# Calculated formation energies for crystals of two elements

This log entry collects the formation energies of 8 crystals of two elements, calculated at the r2SCAN level in GPAW. Unlike the other columns, the mean atomic mass was not obtained from the calculations. It follows from the formula.

| crystal | structure | formation energy (eV/atom) | mean atomic mass (u) |
|---|---|---|---|
| PtB | Cmcm | 0.117 | 102.95 |
| SrO | NiAs type | -2.868 | 51.81 |
| SiO2 | C2/c | -2.932 | 20.03 |
| Nb5As6 | P6_3/mcm | -0.493 | 83.10 |
| Re3C | Cmcm | 0.117 | 142.66 |
| TaNb5 | F-43m | 0.123 | 107.58 |
| Ge7Sn5 | R3 | 0.052 | 91.83 |
| In7Pt3 | Im-3m | -0.535 | 138.90 |

Sorting by mean atomic mass roughly sorts by formation energy as well, with a higher mean atomic mass usually meaning a higher formation energy. Compared with PtB, In7Pt3 has a higher mean atomic mass, 138.90 u against 102.95 u, and nevertheless a lower formation energy, -0.535 eV/atom against 0.117 eV/atom. The highest formation energy in the table belongs to TaNb5 (0.123 eV/atom), the lowest formation energy to SiO2 (-2.932 eV/atom).